**Crystals that contain iridium and their mean nearest-neighbour distance, transverse speed of sound and Young's modulus**

The table below lists the mean nearest-neighbour distance, transverse speed of sound and Young's modulus of 9 crystals that contain iridium. All values were calculated with LDA in GPAW 26.7.0.

```
crystal	mean nearest-neighbour distance (Å)	transverse speed of sound (km/s)	Young's modulus (GPa)
Y3AgIr2 (P-3m1)	2.93	2.064	122
Sc3Ag2Ir (P-3m1)	2.80	2.136	107
NbRhIr2 (P4/mmm)	2.72	3.514	522
CuIr (WC type)	2.61	2.471	274
NbIr (P4/mmm)	2.76	2.772	316
HfIr (P4/mmm)	2.80	1.927	189
Al2CoIr (P4/mmm)	2.48	3.487	323
Al2CuIr (P4/mmm)	2.56	2.915	223
AlIr (CsCl type)	2.57	2.691	267
```

Among these crystals, Sc3Ag2Ir had the lowest Young's modulus (107 GPa) and NbRhIr2 the highest (522 GPa). The Young's modulus and the transverse speed of sound tended to rise together: where the Young's modulus was higher, the transverse speed of sound was usually higher as well. This did not hold for CuIr and Al2CuIr. The Young's modulus of CuIr, 274 GPa, exceeded that of Al2CuIr, 223 GPa, but the transverse speed of sound of CuIr was lower, at 2.471 km/s against 2.915 km/s. A further exception was HfIr, which had a higher Young's modulus than Sc3Ag2Ir (189 GPa against 107 GPa), yet its transverse speed of sound of 1.927 km/s was lower than that of Sc3Ag2Ir, at 2.136 km/s.